Below are 16 point defects in crystals that contain oxygen. Their maximum atomic spin moment and gap between filled and empty levels come from calculations with r2SCANh in the unnamed plane-wave code. Before these calculations, the structures had been relaxed with a different method, r2SCAN.

| crystal | crystal structure | defect | max. spin moment of an atom (μB) | gap between filled and empty levels (eV) |
|---|---|---|---|---|
| AlBO3 | R-3c | Si-doped, cell of 40 atoms | 0.3 | 1.6 |
| Zr2HfTiO8 | I-4 | Ti vacancy, cell of 47 atoms | 0.8 | 1.8 |
| CaMoO4 | I4_1/a | V-doped, cell of 48 atoms | 0.2 | 0.6 |
| Ni2SiO4 | spinel | S-doped, cell of 28 atoms | 1.7 | 2.7 |
| Sc2AlGaO6 | Cm | Sc vacancy (6-fold site), cell of 29 atoms | 0.8 | 1.5 |
| WO3 | P6/mmm | 11.1% Cu | 1.2 | 0.0 |
| ZrTi3O8 | Pm | Ti interstitial, cell of 25 atoms | 0.7 | 1.0 |
| NaCNO | R3m | Na vacancy, cell of 51 atoms | 0.0 | 0.0 |
| CaO2 | C2/c | Na-doped, cell of 54 atoms | 0.1 | 0.3 |
| Ba2MnMoO6 | Fm-3m | Mn interstitial, cell of 31 atoms | 4.1 | 0.3 |
| Mg2SiO4 | spinel | Sb-doped, cell of 56 atoms | 0.2 | 1.9 |
| LaYNb2O8 | C2 | Nb vacancy (site 2 of 2), cell of 23 atoms | 0.3 | 1.9 |
| MgMoO4 | C2/m | Cu-doped, cell of 24 atoms | 0.8 | 2.5 |
| CaMo2PbO8 | I-4 | H interstitial, cell of 25 atoms | 0.4 | 1.8 |
| Na2MgC2O6 | R-3 | Cl-doped, cell of 44 atoms | 0.2 | 3.4 |
| AlGa3O6 | R3 | 16.7% Ge | 0.2 | 0.4 |

In this table, the maximum atomic spin moment and the gap between filled and empty levels do not seem to be related. The largest maximum atomic spin moment belongs to the Mn interstitial in Ba2MnMoO6, with 4.1 μB. The smallest maximum atomic spin moment belongs to the Na vacancy in NaCNO, with 0.0 μB.